All values in the table were calculated with r2SCAN in the unnamed code and give the elastic constant C13 and mean nearest-neighbour distance of 18 crystals of space group P4/mmm.

| crystal | C13 (GPa) | mean nearest-neighbour distance (Å) |
|---|---|---|
| SrCaTe2 | 12.7 | 3.28 |
| HfSF2 | 14.1 | 2.15 |
| TiSF2 | 25.4 | 2.04 |
| Mg6Zn2BN | 30.7 | 2.34 |
| WMoO6 | 50.1 | 1.90 |
| GaAlAs2 | 52.0 | 2.65 |
| In4CuPd | 57.4 | 2.74 |
| Hf2SiC | 60.5 | 2.50 |
| Al5CuWMo | 74.9 | 2.66 |
| NbWSi4 | 102.7 | 2.63 |
| Mg5ZnO6 | 106.3 | 2.10 |
| HfTi3C4 | 118.6 | 2.15 |
| TiWC2 | 119.8 | 2.15 |
| Ti3Cu2Mo | 122.5 | 2.66 |
| Ti4CN3 | 130.9 | 2.11 |
| Al2NiCu | 133.8 | 2.50 |
| Al2NiRh | 161.7 | 2.52 |
| NiAgIr2 | 200.2 | 2.66 |

The elastic constant C13 is highest for NiAgIr2 (200.2 GPa) and lowest for SrCaTe2 (12.7 GPa). The data show no clear connection between the mean nearest-neighbour distance and the elastic constant C13. Crystals that contain nickel (3 in the table) average 165.2 GPa in elastic constant C13, the others 71.9 GPa.